**Minimum direct gaps calculated for crystals that contain cadmium**

Calculations with r2SCAN+D3(BJ) in GPAW provided the minimum direct gaps of the 15 crystals that contain cadmium listed here. The crystal structures were relaxed beforehand with PBEsol. Only the chemical formula is needed for the mean atomic mass, so it is not a result of the calculations. Calculations of this kind cannot tell whether each of these crystals can be prepared, and some of them exist only on paper.

\begin{tabular}{lrr}
\hline
crystal & minimum direct gap (eV) & mean atomic mass (u) \\
\hline
CdHgS2 (P6\_3mc) & 0.628 & 94 \\
SrCd2As2 (P-3m1) & 0.759 & 92 \\
Cd4Se3S (P-4m2) & 1.145 & 90 \\
CdPbSeS (R3m) & 1.278 & 108 \\
CdTe (wurtzite) & 1.300 & 120 \\
Cd3SeS2 (I-4m2) & 1.333 & 80 \\
ZnCdTe2 (P-4m2) & 1.485 & 108 \\
ZnCd2SeS2 (I-4m2) & 1.556 & 72 \\
CdS (wurtzite) & 1.649 & 72 \\
MgCdSeS (R3m) & 1.760 & 62 \\
CdZnS2 (P3m1) & 1.838 & 60 \\
Ga3InCd2O8 (R-3m) & 1.967 & 48 \\
MgZnCd2S4 (P3m1) & 2.136 & 55 \\
K2CdCl2F2 (I4/mmm) & 5.261 & 43 \\
SrCdF4 (R-3m) & 5.285 & 46 \\
\hline
\end{tabular}

Among these crystals, the minimum direct gap is largest for SrCdF4, at 5.285 eV, and smallest for CdHgS2, at 0.628 eV. In general, the mean atomic mass is lower where the minimum direct gap is larger. The tendency fails for ZnCdTe2 and Cd4Se3S. Although ZnCdTe2 has the larger minimum direct gap, 1.485 eV against 1.145 eV, its mean atomic mass of 108 u is higher than the 90 u of Cd4Se3S.